### Calculated ionisation energy, band gap and electron affinity for films with (11-20) faces

What follows is a table of 9 films with (11-20) faces. The ionisation energy, band gap and electron affinity in it were calculated at the LAK level with VASP 6.6.1. The crystal structures were relaxed beforehand with PBE, not with the method used for these values.

| crystal | crystal structure | film | ionisation energy (eV) | band gap (eV) | electron affinity (eV) |
|---|---|---|---|---|---|
| NaBiTeSe(11-20) | R3m | 8.7 Å | 5.05 | 1.66 | 3.4 |
| SnPbTeSe(11-20) | R3m | 4.5 Å | 4.79 | 1.34 | 3.4 |
| Al2SbAs(11-20) | R3m | 4.2 Å | 5.59 | 2.06 | 3.5 |
| GaAlP2(11-20) | R3m | 3.9 Å | 6.19 | 2.59 | 3.6 |
| LaBiS3(11-20) | P3m1 | 4.6 Å | 5.76 | 1.98 | 3.8 |
| B2SbAs(11-20) | P3m1 | 7.1 Å | 5.15 | 1.02 | 4.1 |
| BiSb(11-20) | R3m | 6.7 Å | 4.66 | 0.44 | 4.2 |
| CdHgS2(11-20) | – | 8 Å, S at the surface | 6.16 | 1.58 | 4.6 |
| InN(11-20) | wurtzite | 9.0 Å | 5.58 | 0.67 | 4.9 |

Looking down the columns, crystals with a larger band gap usually also show a higher ionisation energy. Compare NaBiTeSe(11-20) with InN(11-20). Although NaBiTeSe(11-20) has the larger band gap, 1.66 eV against 0.67 eV, its ionisation energy of 5.05 eV is lower than that of InN(11-20), 5.58 eV. In this set, GaAlP2(11-20) has the largest band gap, 2.59 eV, and BiSb(11-20) the smallest, 0.44 eV.